## Calculated effective electron mass and effective hole mass of sheets that contain sulfur

Calculations with LDA in FLEUR were carried out for 7 sheets that contain sulfur, and the resulting effective electron mass and effective hole mass are collected below. All calculations were performed on structures relaxed with PBE+D3(BJ).

```
crystal          form  electron mass (mₑ)  hole mass (mₑ)
HfSeS        3 layers                0.37           0.196
ZrS2     single layer                0.45           0.242
HfS2         3 layers                0.42           0.244
WS2          4 layers                0.54           0.629
MoS2         3 layers                0.64           0.763
PtS2         3 layers                0.35           0.896
SnS2         5 layers                0.37           1.878
```

No clear relation between the effective hole mass and the effective electron mass is found in this table.